For 12 single layers, the table reports effective electron mass and effective hole mass. All entries come from GLLB-SC calculations run in GPAW 26.7.0. Relaxation of the structures had been done with r2SCAN ahead of these runs.

```
crystal,electron mass (mₑ),hole mass (mₑ)
GaSnSbS4,0.637,0.435
Al2TeS,0.536,0.231
SnO,0.521,1.171
InF,0.484,0.674
Mo2TeSe2S,0.468,0.616
HfPtSe3S,0.450,0.349
Mg2IBr3,0.353,0.566
SiAs,0.250,0.381
GaIn5Se6,0.199,5.975
GaSe,0.170,2.810
GeBiSbTe4,0.117,0.547
BiSbTe2Se,0.113,0.472
```

In this set, knowing the effective electron mass of a crystal says little about its effective hole mass. Of the entries, 4 contain sulfur. Their mean effective electron mass is 0.523 mₑ, against 0.276 mₑ for the remainder. GaSnSbS4 has the largest effective electron mass in the table, at 0.637 mₑ, and BiSbTe2Se the smallest, at 0.113 mₑ.